Crystals of two elements, elastic constant C11, shear modulus and lattice thermal conductivity at 300 K

Below are the elastic constant C11, shear modulus and lattice thermal conductivity at 300 K for 12 crystals of two elements. I computed every value with PET-OMAD-S+D3(BJ) in UPET.

```
crystal,C11 (GPa),shear modulus (GPa),lattice thermal conductivity at 300 K (W/(m K))
AlN (wurtzite),383,119,332.95
ZrO2 (P4_2/nmc),376,92,7.03
BP (zinc blende),308,137,475.94
GeO2 (rutile),285,127,45.08
ZnO (wurtzite),199,36,42.46
SrS (rock salt),136,35,13.05
GaAs (zinc blende),103,38,34.59
InP (zinc blende),97,31,58.36
AlSb (zinc blende),83,30,44.57
SrCl2 (fluorite),79,16,3.42
InSb (zinc blende),55,21,13.71
BaCl2 (fluorite),53,8,3.38
```

Where the lattice thermal conductivity at 300 K is higher, the shear modulus is usually higher too. The rule is not strict. One exception is AlSb: its lattice thermal conductivity at 300 K is higher than that of ZrO2 (44.57 W/(m K) against 7.03 W/(m K)), yet its shear modulus is lower (30 GPa against 92 GPa). The lattice thermal conductivity at 300 K hardly separates GeO2 from AlSb (45.08 W/(m K) against 44.57 W/(m K)), while the shear modulus does: 127 GPa against 30 GPa.